For 7 crystals of space group P1, the table gives the effective electron mass and band gap. The values come from calculations with LDA, carried out in CP2K. The structures used here come from an earlier relaxation with PBEsol. The mean atomic mass in the table comes from the chemical formula, not from the calculations.

```
crystal       mean atomic mass (u)  electron mass (mₑ)  band gap (eV)
Ge2PbTe2Se                     114                0.28          0.560
Mg4Si2GeSnN8                    29                0.30          2.920
ScAlGa2O6                       31                0.35          2.952
SiGeSnO6                        35                0.47          2.874
Ge2SeS3                         53                0.98          1.804
Ge6Se7S5                        64                0.98          1.550
Ge2Se3S                         69                1.12          1.390
```

On the whole, the crystals with the higher mean atomic mass are those with the smaller band gap. Compare ScAlGa2O6 with Mg4Si2GeSnN8. The mean atomic mass is 31 u for ScAlGa2O6 and 29 u for Mg4Si2GeSnN8. The band gap, however, is 2.952 eV for ScAlGa2O6 and 2.920 eV for Mg4Si2GeSnN8, so it is larger for ScAlGa2O6.

With LDA, calculated band gaps usually fall below the measured values.